For 7 crystals of space group P-3m1 that contain hydrogen, the following table gives the lattice parameter c, mean nearest-neighbour distance and minimum direct gap. These values come from calculations with PBE, carried out in GPAW 26.7.0.

| crystal | c (Å) | mean nearest-neighbour distance (Å) | minimum direct gap (eV) |
|---|---|---|---|
| Ca2HN | 6.18 | 2.4791 | 1.82 |
| SrMg2FeH8 | 6.58 | 1.7784 | 1.81 |
| SrCaMg2H8 | 7.26 | 1.9111 | 2.52 |
| SrMg2SnH8 | 7.30 | 1.9175 | 1.89 |
| Sr2H3I | 7.70 | 2.6717 | 2.72 |
| RbLi2H3 | 8.41 | 2.3132 | 2.43 |
| BaCaRe2H18 | 9.27 | 1.7804 | 3.54 |

Crystals with a larger minimum direct gap tend to have a larger lattice parameter c as well, although this is a tendency rather than a strict rule. Ca2HN and SrMg2FeH8 run against this tendency. Ca2HN has the larger minimum direct gap (1.82 eV against 1.81 eV), while its lattice parameter c of 6.18 Å is smaller than the 6.58 Å of SrMg2FeH8. Averaged over the 3 crystals that contain magnesium, the minimum direct gap comes to 2.07 eV. The remaining crystals give a mean of 2.63 eV.